**Crystals of space group P2_1 that contain germanium: formation energy, volume per atom and lattice parameter b**

Given below are formation energy, volume per atom and lattice parameter b of 6 crystals of space group P2_1 that contain germanium, as calculated with SevenNet-l3i5 using SevenNet 0.13.0. The mean atomic mass is not a calculated result. It follows from the formula.

| crystal | mean atomic mass (u) | formation energy (eV/atom) | volume per atom (Å³) | b (Å) |
|---|---|---|---|---|
| CoIrSiGe | 87.97 | -0.424 | 13.41 | 4.609 |
| FeCoGe2 | 65.01 | -0.184 | 12.61 | 4.619 |
| Co2SiGe | 54.65 | -0.424 | 11.69 | 4.543 |
| SiGeP2O | 35.73 | -0.589 | 18.30 | 5.872 |
| SiGeN2O | 28.95 | -1.107 | 13.14 | 5.025 |
| SiGeO4 | 27.45 | -2.199 | 15.53 | 5.114 |

A tendency is seen: as the volume per atom rises, the lattice parameter b mostly rises with it. Against this trend, the lattice parameter b of CoIrSiGe (4.609 Å) is smaller than that of FeCoGe2 (4.619 Å), even though the volume per atom of CoIrSiGe (13.41 Å³) is larger than that of FeCoGe2 (12.61 Å³). Calculations of this kind do not show whether all of these crystals can be made. Some exist only on paper.